For 6 crystals that contain lead, the Fermi velocity and density of states near the Fermi level were calculated with LDA using CP2K, and the results are collected in the table below.

```
crystal           mean Fermi velocity (×10⁵ m/s)  DOS within 0.2 eV of the Fermi level (states/eV per atom)
SiSnPbC (R3m)                               9.13                                                       0.31
InPb (R-3m)                                12.50                                                       0.44
ZnPbBi2 (P4/mmm)                           10.36                                                       0.49
ZnPbTe2 (R-3m)                              6.72                                                       0.24
HgPbSeS (P4/mmm)                            6.57                                                       0.27
MgPbBi2 (P4/mmm)                            9.77                                                       0.48
```

On the whole, the density of states near the Fermi level is higher where the Fermi velocity is higher. The trend does not hold everywhere. Compare InPb and ZnPbBi2, with a Fermi velocity of 12.50 ×10⁵ m/s and 10.36 ×10⁵ m/s respectively. Although InPb has the higher Fermi velocity, its density of states near the Fermi level of 0.44 states/eV per atom is lower than the 0.49 states/eV per atom found for ZnPbBi2.